For 6 crystals of space group I4_1md, we calculated the maximum zone-centre phonon frequency without LO shift and volume per atom with PBE as implemented in the unnamed plane-wave code. The mean atomic mass follows from the formula alone and does not come from the calculations.

```
crystal  max. phonon at Γ, no LO shift (cm⁻¹)  mean atomic mass (u)  volume per atom (Å³)
NaLuSeS                                 252.1                  77.2                 23.05
NbP                                     380.7                  61.9                 16.00
HfSnO4                                  746.3                  60.2                 12.76
ZrHfO4                                  757.5                  55.6                 12.96
HfGeO4                                  796.8                  52.5                 11.38
HfVO4                                   776.3                  48.9                 11.41
```

There is a tendency for the maximum zone-centre phonon frequency without LO shift to be lower where the mean atomic mass is higher. A departure from this pattern appears for HfGeO4 and HfVO4. The mean atomic mass is higher for HfGeO4 (52.5 u) than for HfVO4 (48.9 u), yet the maximum zone-centre phonon frequency without LO shift is higher for HfGeO4 (796.8 cm⁻¹) than for HfVO4 (776.3 cm⁻¹).